Crystals of space group C2/m that contain nitrogen: formation energy, volume per atom and density

This entry collects the formation energy, volume per atom and density of 19 crystals of space group C2/m that contain nitrogen. The values are results of LDA calculations performed with SIESTA.

| crystal | formation energy (eV/atom) | volume per atom (Å³) | density (g/cm³) |
|---|---|---|---|
| TaNbN2 | −1.59 | 10.44 | 12.005 |
| TiTaNbN3 | −1.89 | 9.98 | 10.088 |
| TaNO | −2.42 | 13.11 | 8.905 |
| Zr5HfN6 | −2.44 | 11.57 | 8.598 |
| Nb2CN | −1.17 | 10.69 | 8.228 |
| ZrNbN2 | −2.02 | 11.00 | 8.008 |
| Ga2InN3 | −0.35 | 10.41 | 7.874 |
| Zr5NbN6 | −2.31 | 11.43 | 7.664 |
| ScInN2 | −1.34 | 11.69 | 6.667 |
| ZrTi3N4 | −2.38 | 9.82 | 6.145 |
| YSc2InN4 | −1.88 | 12.08 | 6.008 |
| YSc3In2P2N4 | −1.24 | 14.59 | 5.421 |
| YScN2 | −2.40 | 12.51 | 5.371 |
| NbNO | −2.20 | 13.23 | 5.141 |
| YSc2AlN4 | −2.16 | 11.14 | 4.879 |
| Sc2AlN3 | −2.22 | 10.12 | 4.348 |
| B3AsN2 | −0.78 | 9.64 | 3.886 |
| Mg2CdC3N6 | −0.62 | 11.28 | 3.449 |
| ScB3N4 | −1.55 | 8.39 | 3.301 |

- The values of the formation energy and those of the density vary independently of one another, as far as this table shows.
- Of the crystals in the table, TaNbN2 has the highest density, at 12.005 g/cm³, and ScB3N4 the lowest, at 3.301 g/cm³.
- A similar formation energy, −1.89 eV/atom for TiTaNbN3 and −1.88 eV/atom for YSc2InN4, is accompanied here by a distinct difference in density, 10.088 g/cm³ as compared with 6.008 g/cm³.
- Of the crystals listed, 3 contain tantalum. Their mean density is 10.333 g/cm³, compared with 5.937 g/cm³ for the others.